### Titanium vacancies in crystals that contain carbon: maximum shift of a host atom, density of states near the Fermi level and outward shift of the neighbours

Listed here are 8 titanium vacancies in crystals that contain carbon and their maximum shift of a host atom, density of states near the Fermi level and outward shift of the neighbours, each value calculated by the unnamed code with r2SCAN.

```
crystal      crystal structure                                      defect  max. shift of a host atom (Å)  DOS within 0.4 eV of the Fermi level (states/eV per atom)  mean outward shift of neighbours (Å)
ZrHf2TiC2N2             P4/mmm                Ti vacancy, cell of 31 atoms                          0.163                                                      0.189                                 0.147
TiVRuC                   P-3m1                Ti vacancy, cell of 31 atoms                          0.129                                                      0.685                                 0.037
TiTaNb2C4                 P4mm                Ti vacancy, cell of 31 atoms                          0.095                                                      0.268                                 0.069
TiNbC2                  P4/mmm                Ti vacancy, cell of 31 atoms                          0.094                                                      0.251                                 0.088
Hf4TiC5                   R-3m                Ti vacancy, cell of 39 atoms                          0.092                                                      0.236                                 0.088
Ti7TaC4                    R3m  Ti vacancy (site 3 of 3), cell of 23 atoms                          0.082                                                      0.555                                 0.053
TiWC2                    P-6m2                Ti vacancy, cell of 31 atoms                          0.061                                                      0.316                                −0.019
Ti3Ta3Al2C4              P-3m1  Ti vacancy (3-fold site), cell of 47 atoms                          0.052                                                      0.333                                 0.047
```

- A larger outward shift of the neighbours generally goes with a lower density of states near the Fermi level here, though not in every case.
- The Ti vacancy in Ti7TaC4 and the Ti vacancy in TiWC2 go against this: the Ti vacancy in Ti7TaC4 has the larger outward shift of the neighbours (0.053 Å against −0.019 Å) but the higher density of states near the Fermi level (0.555 states/eV per atom against 0.316 states/eV per atom).
- Outward shift of the neighbours is largest for the Ti vacancy in ZrHf2TiC2N2 (0.147 Å) and smallest for the Ti vacancy in TiWC2 (−0.019 Å).